## Mean nearest-neighbour distance, density and band gap of crystals of space group C2

This table lists the mean nearest-neighbour distance, density and band gap of 9 crystals of space group C2. We calculate all values with PBEsol in the unnamed plane-wave code. PBEsol usually gives band gaps smaller than measured values.

```
crystal       mean nearest-neighbour distance (Å)  density (g/cm³)  band gap (eV)
Ta3NbP4                                      2.51           10.190            0.0
HfTiGa2As2                                   2.67            8.670            0.0
Hg6TeS5                                      2.56            7.727            0.0
TiMoN2                                       2.07            7.446            0.0
Nb4AsP3                                      2.53            7.021            0.0
Ga3In2As2N3                                  2.10            6.218            0.0
AlGaAg2As2I2                                 2.49            5.281            0.6
Si5Ge7                                       2.39            4.174            0.4
YScF6                                        2.06            2.798            5.8
```

- The mean nearest-neighbour distance ranges from 2.06 Å for YScF6 to 2.67 Å for HfTiGa2As2.
- The data show a tendency for the mean nearest-neighbour distance to follow the density, so crystals with a higher density mostly show a larger mean nearest-neighbour distance.
- TiMoN2 and AlGaAg2As2I2 run against this tendency: TiMoN2 has the higher density (7.446 g/cm³ against 5.281 g/cm³), yet its mean nearest-neighbour distance is smaller (2.07 Å against 2.49 Å).